Here you will find 11 crystals of space group P4mm, each with its formation energy, maximum zone-centre phonon frequency without LO shift and lattice parameter a as calculated in UPET 0.3.1 at the PET-MAD-S 1.6+D3(BJ) level.

| crystal | formation energy (eV/atom) | max. phonon at Γ, no LO shift (cm⁻¹) | a (Å) |
|---|---|---|---|
| Ba2SnPbCl8 | -2.12 | 290.03 | 5.4083 |
| CsNa2CuTe2 | -0.58 | 224.34 | 5.2572 |
| CsNa2CuSe2 | -0.70 | 262.69 | 5.0103 |
| Ca2CdSnCl8 | -1.84 | 325.79 | 4.9660 |
| CsNa2CuS2 | -0.76 | 377.13 | 4.8717 |
| Ba2SnPbF8 | -3.39 | 474.67 | 4.4051 |
| SrCa2SnF8 | -3.59 | 515.33 | 4.3503 |
| Sr2SnPbF8 | -3.35 | 498.46 | 4.3356 |
| Ca2SnPbF8 | -3.27 | 499.78 | 4.2648 |
| Ba2SnPbH8 | -0.18 | 1295.60 | 4.2187 |
| Ca2H2BrCl | -1.72 | 1039.12 | 3.7926 |

Ba2SnPbH8 has the highest maximum zone-centre phonon frequency without LO shift in the table, at 1295.60 cm⁻¹, and CsNa2CuTe2 the lowest, at 224.34 cm⁻¹. Crystals with a higher maximum zone-centre phonon frequency without LO shift mostly have a smaller lattice parameter a. Ba2SnPbCl8 does not fit this tendency. Its maximum zone-centre phonon frequency without LO shift is higher than that of CsNa2CuTe2 (290.03 cm⁻¹ against 224.34 cm⁻¹), yet its lattice parameter a is larger (5.4083 Å against 5.2572 Å). In the series Ca2SnPbF8 499.78 cm⁻¹, Sr2SnPbF8 498.46 cm⁻¹, Ba2SnPbF8 474.67 cm⁻¹, only one element changes, moving down its group, and the maximum zone-centre phonon frequency without LO shift goes down at every step.